**Calculated surface energy and mean nearest-neighbour distance of films with (110) faces**

The 17 films with (110) faces in the table below are compared by their surface energy and mean nearest-neighbour distance, which were computed with MACE at the MACE-MPA-0+D3(BJ) level.

| crystal | crystal structure | film | surface energy (J/m²) | mean nearest-neighbour distance (Å) |
|---|---|---|---|---|
| NbN(110) | I4_1md | 5.1 Å | 3.421 | 2.16 |
| BP(110) | zinc blende | 9.6 Å | 2.217 | 1.90 |
| Hf2AlPt2Sb(110) | I-42d | 4.4 Å | 1.886 | 2.59 |
| ZnO(110) | zinc blende | 11.3 Å | 1.263 | 1.96 |
| GeSnO4(110) | I4_1md | 6.9 Å | 1.251 | 1.90 |
| Y2Si2O7(110) | C2/m | 10.8 Å | 1.242 | 1.74 |
| GaP(110) | zinc blende | 5.8 Å | 1.011 | 2.33 |
| Ba2LiReO6(110) | Fm-3m | 5.7 Å | 0.910 | 2.04 |
| SrTe(110) | rock salt | 11.9 Å | 0.800 | 3.27 |
| InAs(110) | zinc blende | 10.9 Å | 0.682 | 2.63 |
| AlSb(110) | zinc blende | 4.4 Å | 0.659 | 2.64 |
| Na2S(110) | antifluorite | 6.8 Å | 0.639 | 2.76 |
| ZnSe(110) | zinc blende | 15.9 Å | 0.558 | 2.43 |
| InSb(110) | zinc blende | 4.6 Å | 0.503 | 2.81 |
| ZnTe(110) | zinc blende | 8.7 Å | 0.401 | 2.62 |
| HgS(110) | zinc blende | 16.6 Å | 0.342 | 2.52 |
| CsTlICl(110) | P4mm | 6.8 Å | 0.161 | 3.15 |

The two ends of the range of surface energy are NbN(110), with the highest surface energy of 3.421 J/m², and CsTlICl(110), with the lowest surface energy of 0.161 J/m². In most cases, the crystals with a higher surface energy are the ones whose mean nearest-neighbour distance is smaller, so the two properties tend to change in opposite directions. An example that breaks the trend is SrTe(110), whose surface energy of 0.800 J/m² is higher than the 0.342 J/m² of HgS(110), but whose mean nearest-neighbour distance of 3.27 Å is larger than the 2.52 Å of HgS(110).